The values of band gap and refractive index shown here for 9 crystals of space group P-43m were obtained from calculations with LDA, run in VASP.

```
crystal,band gap (eV),long-wavelength refractive index
Na5Li3Te4,2.39,2.1
GaAl3N4,3.35,2.2
InB3N4,3.41,2.4
Mg3BeTe4,2.44,2.5
Zn4SeS3,1.83,2.5
MgBe3Te4,1.92,2.7
Zn4Se3S,1.42,2.7
Si3SnC4,1.74,2.8
SiSn3C4,1.70,3.0
```

In most pairs of crystals, the one with the higher refractive index has the smaller band gap. The tendency does not hold for InB3N4 and Na5Li3Te4. Although the refractive index of InB3N4 is higher (2.4 compared with 2.1), its band gap of 3.41 eV is larger than the 2.39 eV of Na5Li3Te4. The refractive index ranges from 2.1 for Na5Li3Te4 to 3.0 for SiSn3C4.